Using PBE+D3(BJ) within Quantum ESPRESSO, we calculated the lattice parameter c, formation energy and mean nearest-neighbour distance of 11 crystals of space group Pmm2 that contain nitrogen. The results are collected in the table. The mean atomic mass is fixed by the chemical formula and therefore does not depend on the calculations.

| crystal | c (Å) | mean atomic mass (u) | formation energy (eV/atom) | mean nearest-neighbour distance (Å) |
|---|---|---|---|---|
| AlGaP2N4 | 6.527 | 26.8 | 0.02 | 1.830 |
| B3SbN4 | 6.172 | 26.3 | -0.04 | 1.483 |
| InB3P2N2 | 5.612 | 29.7 | 0.26 | 1.649 |
| GaB3P2N2 | 5.354 | 24.0 | -0.03 | 1.614 |
| AlB3P2N2 | 5.348 | 18.7 | -0.17 | 1.610 |
| InB3PN3 | 5.287 | 27.5 | -0.07 | 1.584 |
| AlGaB2N4 | 5.083 | 21.8 | -0.19 | 1.688 |
| GaB3PN3 | 5.045 | 21.9 | -0.35 | 1.552 |
| B7SbN8 | 4.768 | 19.3 | -0.31 | 1.508 |
| AlB3N4 | 4.706 | 14.4 | -0.84 | 1.499 |
| AlB7N8 | 4.530 | 13.4 | -1.01 | 1.476 |

The largest mean nearest-neighbour distance in the table, 1.830 Å, belongs to AlGaP2N4, and the smallest, 1.476 Å, to AlB7N8. A higher formation energy is, for the most part, accompanied by a larger mean nearest-neighbour distance. One departure from the trend concerns B3SbN4 and AlGaB2N4: the formation energy of B3SbN4 is higher (-0.04 eV/atom versus -0.19 eV/atom), yet its mean nearest-neighbour distance (1.483 Å) is smaller than that of AlGaB2N4 (1.688 Å).